### Films that contain arsenic: electron affinity, ionisation energy and mean nearest-neighbour distance

Calculated electron affinity, ionisation energy and mean nearest-neighbour distance are given for 7 films that contain arsenic, using LDA as implemented in VASP.

```
crystal            crystal structure   film  electron affinity (eV)  ionisation energy (eV)  mean nearest-neighbour distance (Å)
InAs(110)                zinc blende  6.4 Å                   4.816                     5.1                               2.6081
In5SbAs2P2(100)                I-4m2  6.4 Å                   4.870                     4.9                               2.5806
Ga2InSbAs2(11-20)               P3m1  6.3 Å                   4.939                     5.0                               2.4928
CeRhAs(010)                     Pnma  4.3 Å                   3.952                     4.2                               2.4433
Ga2In2As3P(11-20)                R3m  8.2 Å                   4.176                     5.2                               2.4366
Al5SbAs3P(11-20)                 R3m  6.0 Å                   5.265                     5.3                               2.4248
GaInAsN(11-20)                  P3m1  5.3 Å                   4.801                     4.9                               2.1310
```

Mean nearest-neighbour distances range from 2.1310 Å for GaInAsN(11-20) to 2.6081 Å for InAs(110). Within this table, ionisation energy gives little indication of mean nearest-neighbour distance.